# Mean nearest-neighbour distance and layer spacing computed for sheets that contain selenium

What follows are calculated mean nearest-neighbour distance and layer spacing for 8 sheets that contain selenium. I did the calculations in UPET 0.3.1 at the PET-MAD-S 1.6+D3(BJ) level.

| crystal | form | mean nearest-neighbour distance (Å) | layer spacing (Å) |
|---|---|---|---|
| Sb2TeSe2 | 3 layers | 2.902 | 9.8291 |
| InBiSe3 | 3 layers | 2.786 | 9.4529 |
| SnSe2 | 2 layers | 2.711 | 6.1857 |
| HfSnSe4 | 2 layers | 2.676 | 6.2273 |
| Sn3Se5S | 2 layers | 2.655 | 6.1514 |
| Hf3TiSe8 | 2 layers | 2.611 | 6.1588 |
| MoTeSe | turned 180°, Se over Te | 2.599 | 7.4250 |
| Sn2SeS3 | 2 layers | 2.594 | 6.0390 |

Where the layer spacing is larger, the mean nearest-neighbour distance is mostly larger as well. MoTeSe and SnSe2 don't fit the trend. Although MoTeSe has the larger layer spacing (7.4250 Å versus 6.1857 Å), its mean nearest-neighbour distance is smaller: 2.599 Å against 2.711 Å. I get the largest mean nearest-neighbour distance for Sb2TeSe2 (2.902 Å) and the smallest mean nearest-neighbour distance for Sn2SeS3 (2.594 Å).